## Density and volume per atom for a set of crystals that contain copper

We calculated the density and volume per atom of 9 crystals that contain copper. The method was MS1, and the program was VASP. The results fill the table below. Unlike the other values, the mean atomic mass is fixed by the formula alone.

| crystal | density (g/cm³) | mean atomic mass (u) | volume per atom (Å³) |
|---|---|---|---|
| AlCu3 (Fm-3m) | 7.6 | 54.41 | 11.959 |
| LaCuO2 (R-3m) | 5.4 | 58.61 | 18.162 |
| ZnCuAgSnS4 (I-4) | 4.7 | 60.47 | 21.558 |
| Cu2Rh (Immm) | 10.4 | 76.67 | 12.219 |
| Cu2Ag (Immm) | 9.8 | 78.32 | 13.213 |
| InCu2 (P4/nmm) | 8.9 | 80.64 | 15.129 |
| Cu2Sn (P4/nmm) | 8.9 | 81.93 | 15.347 |
| CuPd (CsCl type) | 10.9 | 84.98 | 12.991 |
| BaCuSb (P6_3/mmc) | 6.1 | 107.55 | 29.065 |

The density ranges from 4.7 g/cm³ for ZnCuAgSnS4 up to 10.9 g/cm³ for CuPd. The density and the volume per atom tend to move in opposite directions. Where the density is higher, the volume per atom is usually smaller. Cu2Ag and AlCu3 go against the trend. The density is 9.8 g/cm³ for Cu2Ag and 7.6 g/cm³ for AlCu3. But the volume per atom is 13.213 Å³ for Cu2Ag and 11.959 Å³ for AlCu3, so it is larger for Cu2Ag. Cu2Ag has the larger volume per atom, but it is still denser than AlCu3. Density is the mean atomic mass over the volume per atom. The mean atomic mass of Cu2Ag is 78.32 u, and that of AlCu3 is 54.41 u. The heavier atoms decide the matter.